**Log entry, nitrogen-doped crystals: maximum atomic spin moment and distance to the site's neighbours**

What follows are 15 nitrogen-doped crystals with their maximum atomic spin moment and distance to the site's neighbours. Every value comes from our own PBE calculations in VASP 6.6.1.

```
crystal    crystal structure                                                              defect  max. spin moment of an atom (μB)  mean distance to neighbours (Å)
Cs4SnS4                P-43m                                           N-doped, cell of 36 atoms                              0.58                           2.0693
HfSiC2                  P3m1                                           N-doped, cell of 32 atoms                              0.09                           1.8084
TiSiC2                  P3m1                                           N-doped, cell of 36 atoms                              0.11                           1.9826
MgGe2O5                   Pc                                           N-doped, cell of 32 atoms                              0.54                           1.9308
ZrTiPb2O6               Pmm2                                           N-doped, cell of 30 atoms                              0.48                           2.1928
SnO2                P4_2/mnm                                           N-doped, cell of 24 atoms                              0.59                           2.1324
CeO2                  I4/mmm  N-doped, +1.6% biaxial strain in the (001) plane, cell of 24 atoms                              0.47                           2.4017
ZrHf2TiO8              P-42m                                           N-doped, cell of 24 atoms                              0.34                           1.8809
MgZnO2                  R-3m                                           N-doped, cell of 32 atoms                              0.34                           2.1361
LiCuAg6O4               I222                                           N-doped, cell of 24 atoms                              0.28                           2.0795
V2O5                    Pnma                                           N-doped, cell of 28 atoms                              0.47                           1.6732
MgZn2O3                   Cm                                           N-doped, cell of 36 atoms                              0.41                           2.0037
TaNbO5                    Pm                                           N-doped, cell of 28 atoms                              0.46                           1.9478
Sn2SeS3                 Imm2                                           N-doped, cell of 24 atoms                              0.53                           2.2133
SiGeO4                  Cmmm                                           N-doped, cell of 24 atoms                              0.54                           1.8725
```

Plotting the maximum atomic spin moment against the distance to the site's neighbours for this set gives no clear pattern. No crystal in the table has a distance to the site's neighbours above that of N-doped CeO2 (2.4017 Å) or below that of N-doped V2O5 (1.6732 Å). Although N-doped TiSiC2 and N-doped MgZn2O3 are close in distance to the site's neighbours (1.9826 Å and 2.0037 Å), they are well apart in maximum atomic spin moment (0.11 μB and 0.41 μB). Averaged over the 3 crystals that contain silicon, the distance to the site's neighbours is 1.8878 Å, compared with 2.0551 Å for the remaining ones.